For 11 crystals of space group Pmm2 that contain oxygen, the following table gives the band gap and effective hole mass as calculated with PBE in CP2K. The crystal structures come from an earlier relaxation with PBEsol. We take the mean atomic mass directly from the formula rather than from the calculations.

```
crystal,mean atomic mass (u),band gap (eV),hole mass (mₑ)
TaPb2BiO6,90,1.3,1.3
KLaHf2O6,63,3.6,1.7
SrHfTiPbO6,62,2.3,0.5
CsLiTa2O6,60,2.8,1.4
Ca2TaBiO6,57,1.5,1.2
ZrTiSnPbO6,56,1.6,0.5
Ta2NbSbO10,53,0.8,1.8
Ba3Ti2SnO9,51,2.2,1.1
SrTi2PbO6,49,2.0,0.9
CaZrTiPbO6,48,2.2,0.5
KScTi2O6,28,3.0,2.3
```

In this table, the band gap does not follow the effective hole mass in any clear way. The 4 crystals that contain tantalum have a mean band gap of 1.6 eV, the others a mean of 2.4 eV.

PBE tends to give band gaps below the measured values.